Listed here are minimum direct gaps for 6 crystals of space group Fdd2 that contain oxygen. They were obtained from calculations with CP2K at the PBE level. The input structures were relaxed with PBEsol prior to this work. The mean atomic mass is not a calculated quantity. It follows directly from the chemical formula.

\begin{tabular}{lrr}
\hline
crystal & mean atomic mass (u) & minimum direct gap (eV) \\
\hline
Sc2O3 & 27.58 & 2.930 \\
V2Te2O9 & 38.54 & 2.115 \\
Nb2Te2O9 & 45.00 & 3.007 \\
In2O3 & 55.53 & 0.618 \\
Ta2Te2O9 & 58.55 & 3.097 \\
Bi2O3 & 93.19 & 1.938 \\
\hline
\end{tabular}

The minimum direct gap ranges from 0.618 eV for In2O3 to 3.097 eV for Ta2Te2O9. No clear dependence of the mean atomic mass on the minimum direct gap can be read from the table. The mean minimum direct gap is 2.740 eV over the 3 crystals that contain tellurium and 1.829 eV over all other entries. For the series V2Te2O9 2.115 eV, Nb2Te2O9 3.007 eV, Ta2Te2O9 3.097 eV, in which only one element changes down its group, each step raises the minimum direct gap.